The table below lists the refractive index, formation energy, maximum zone-centre phonon frequency without LO shift and mean nearest-neighbour distance of 10 crystals that contain nitrogen. All values were calculated with PBE in VASP.

| crystal | long-wavelength refractive index | formation energy (eV/atom) | max. phonon at Γ, no LO shift (cm⁻¹) | mean nearest-neighbour distance (Å) |
|---|---|---|---|---|
| Si3Ge2SnN8 (Pm) | 2.24 | -0.41 | 993.6 | 1.79 |
| AlGa5N6 (P3m1) | 2.38 | -0.62 | 755.6 | 1.95 |
| ScAlIn2N4 (Cm) | 2.58 | -0.64 | 620.6 | 2.02 |
| MgCN2 (R-3m) | 1.82 | -0.66 | 2119.6 | 1.48 |
| Y2GaInN4 (I-4m2) | 3.05 | -0.72 | 574.3 | 2.19 |
| RbMgScN2 (P-4m2) | 2.18 | -0.80 | 485.7 | 2.34 |
| LiTaN2 (R-3m) | 2.92 | -0.89 | 748.7 | 1.93 |
| Ba2H3NO6 (P-62m) | 1.69 | -1.55 | 3693.0 | 1.38 |
| Ba2NF (P-3m1) | 2.39 | -1.76 | 410.8 | 2.79 |
| ZrSiN2O (Cc) | 2.09 | -1.81 | 988.6 | 1.74 |

Crystals with a higher maximum zone-centre phonon frequency without LO shift generally have a smaller mean nearest-neighbour distance, although the relation is not strict. One deviation concerns Si3Ge2SnN8 and ZrSiN2O. The maximum zone-centre phonon frequency without LO shift is higher for Si3Ge2SnN8, at 993.6 cm⁻¹ against 988.6 cm⁻¹, but the mean nearest-neighbour distance of Si3Ge2SnN8, 1.79 Å, is larger than that of ZrSiN2O, 1.74 Å. The maximum zone-centre phonon frequency without LO shift ranges from 410.8 cm⁻¹ for Ba2NF to 3693.0 cm⁻¹ for Ba2H3NO6. Computations of this nature leave open whether every one of these crystals can be produced, and a number of them remain theoretical.